### Mean nearest-neighbour distance and surface energy of films with (100) faces that contain phosphorus

Below are mean nearest-neighbour distance and surface energy of 10 films with (100) faces that contain phosphorus. None of the values is measured. They were computed in SevenNet 0.13.0 with SevenNet-l3i5.

| crystal | crystal structure | film | mean nearest-neighbour distance (Å) | surface energy (J/m²) |
|---|---|---|---|---|
| TaNbAsP(100) | Imm2 | 10.2 Å | 2.5074 | 2.17 |
| LaNi2P2(100) | I4/mmm | 4.0 Å | 2.2977 | 0.98 |
| Li3PSe2S2(100) | P-42_1m | 6.2 Å | 2.2429 | 0.17 |
| AlGa2As2P(100) | Imm2 | 6.0 Å | 2.3890 | 0.70 |
| CoP(100) | Pnma | 10.0 Å | 2.2043 | 1.81 |
| LiCu2P2(100) | I4/mmm | 3.9 Å | 2.2755 | 0.60 |
| ZrNiP2(100) | P4/nmm | 3.6 Å | 2.3426 | 1.10 |
| Cd2SiSnP4(100) | I-4 | 14.4 Å | 2.3715 | 0.65 |
| In3AsP2(100) | I-4m2 | 8.5 Å | 2.5817 | 0.52 |
| MoP2(100) | C2/m | 3.7 Å | 2.3608 | 1.10 |

The largest mean nearest-neighbour distance belongs to In3AsP2(100), at 2.5817 Å. The smallest belongs to CoP(100), at 2.2043 Å. Knowing the surface energy of a crystal here says little about its mean nearest-neighbour distance.